### The density of states near the Fermi level and maximum zone-centre phonon frequency without LO shift of crystals of space group P-6m2 that contain bismuth

Here the calculated density of states near the Fermi level and maximum zone-centre phonon frequency without LO shift are shown for 7 crystals of space group P-6m2 that contain bismuth. The values come from PBEsol calculations carried out in VASP 6.6.1.

```
crystal  DOS within 0.2 eV of the Fermi level (states/eV per atom)  max. phonon at Γ, no LO shift (cm⁻¹)
Ni2BiAs                                                        0.6                                264.54
InNi3Bi                                                        0.6                                253.48
Ni2SnBi                                                        0.5                                248.80
GaCu2Bi                                                        0.3                                242.74
Cu2SnBi                                                        0.4                                210.32
Ag2AuBi                                                        0.3                                155.35
BaHgBi                                                         0.9                                105.58
```

At 264.54 cm⁻¹, the maximum zone-centre phonon frequency without LO shift of Ni2BiAs is the highest in this set, while BaHgBi has the lowest maximum zone-centre phonon frequency without LO shift, 105.58 cm⁻¹. There is no clear connection here between the maximum zone-centre phonon frequency without LO shift and the density of states near the Fermi level. Among the crystals, 3 contain nickel. Their mean maximum zone-centre phonon frequency without LO shift is 255.61 cm⁻¹, compared with 178.50 cm⁻¹ for the remaining ones.